Films that contain phosphorus and their computed minimum direct gap and electron affinity

The minimum direct gap and electron affinity shown in the table for 7 films that contain phosphorus are not measured but computed, using PW91 as implemented in GPAW 26.7.0. The structures used here were not relaxed with the same method but had been relaxed beforehand with PBE.

```
crystal	crystal structure	film	minimum direct gap (eV)	electron affinity (eV)
ScPO4(110)	I4_1/amd	9.4 Å	4.10	3.818
Ga2PN(11-20)	P3m1	3.6 Å	2.29	3.101
Ga5AsP4(100)	Imm2	3.9 Å	1.89	3.699
GaInAsP(010)	Cm	8.3 Å	1.23	3.813
GaIn2As2P(100)	Imm2	6.3 Å	0.96	4.513
Al5Ga5In5As9P6(010)	–	10 Å, P at the surface	0.93	4.320
Al3Ga2As2P3(100)	Imm2	5.9 Å	0.69	5.022
```

- A general trend links the two properties, in that a larger minimum direct gap usually comes with a smaller electron affinity.
- A counterexample is provided by ScPO4(110), whose minimum direct gap of 4.10 eV is larger than the 1.89 eV of Ga5AsP4(100), while its electron affinity (3.818 eV) is nevertheless larger than the 3.699 eV of Ga5AsP4(100).
- The electron affinity ranges from 3.101 eV for Ga2PN(11-20) up to 5.022 eV for Al3Ga2As2P3(100), so these two crystals mark the smallest and the largest electron affinity in the table.